## Table of minimum direct gaps for crystals of space group C2/m

We computed the minimum direct gaps of 14 crystals of space group C2/m with GLLB-SC in GPAW 26.7.0. The values are listed below. We did not relax the structures again. They had already been relaxed with PBE. The column with the mean atomic mass contains no calculated values. These follow from the formula of each crystal.

| crystal | mean atomic mass (u) | minimum direct gap (eV) |
|---|---|---|
| Bi4PClO4 | 96.63 | 1.37 |
| Sr2P2CCl2 | 45.73 | 2.72 |
| Sc3AlIn2N6 | 39.63 | 3.72 |
| TiO2 | 26.62 | 5.08 |
| Ge3Sn2Te5 | 109.33 | 0.41 |
| SiGe3O8 | 31.16 | 3.85 |
| Pb6SeS5 | 123.54 | 1.22 |
| ZrHfTi2O8 | 41.12 | 4.23 |
| SiGe2 | 57.78 | 1.18 |
| SiGe | 50.36 | 1.08 |
| TiSi3O8 | 21.68 | 3.88 |
| AlIn2Cu3O6 | 45.27 | 2.40 |
| Pb5Te2Se3 | 152.81 | 1.27 |
| Si4Ge | 36.99 | 1.37 |

Looking down the table, one sees that the minimum direct gap mostly runs opposite to the mean atomic mass: crystals with a higher mean atomic mass usually have a smaller minimum direct gap. Pb5Te2Se3 is an exception to this trend: its mean atomic mass is higher than that of SiGe (152.81 u against 50.36 u), yet its minimum direct gap is larger (1.27 eV against 1.08 eV). The mean minimum direct gap is 4.40 eV for the 3 crystals that contain titanium and 1.87 eV for all other entries.

It should be kept in mind that such calculations cannot tell whether every one of these crystals can actually be made. Some are known only on paper.